The table below holds the distance to the site's neighbours and density of states near the Fermi level of 9 point defects in crystals that contain molybdenum, obtained from PBE calculations performed in VASP 6.6.1.

```
crystal,crystal structure,defect,mean distance to neighbours (Å),DOS within 0.4 eV of the Fermi level (states/eV per atom)
W3MoB8,P3m1,12.5% O,2.09,0.32
Ti3Al2MoN2,P3m1,"O-doped, cell of 32 atoms",2.12,0.52
MoN,WC type,5.56% W,2.16,0.56
TaMoN2,P3m1,25% C,2.21,0.35
TiMo3N4,P-6m2,"O-doped, +1.5% biaxial strain in the (0001) plane, cell of 32 atoms",2.27,0.50
WMoN2,P6_3/mmc,12.5% Sn,2.32,0.43
TiMoN2,P3m1,6.25% P,2.33,0.52
Mo,bcc,6.25% Re,2.74,0.70
W3Mo2Si6Ge4,I4mm,25% As,2.76,0.26
```

Mo with 6.25% Re has the highest density of states near the Fermi level in the table at 0.70 states/eV per atom, while W3Mo2Si6Ge4 with 25% As has the lowest at 0.26 states/eV per atom. No consistent trend connects the density of states near the Fermi level with the distance to the site's neighbours here. Crystals that contain tungsten, 3 in number, average 0.34 states/eV per atom in density of states near the Fermi level, while the rest average 0.53 states/eV per atom.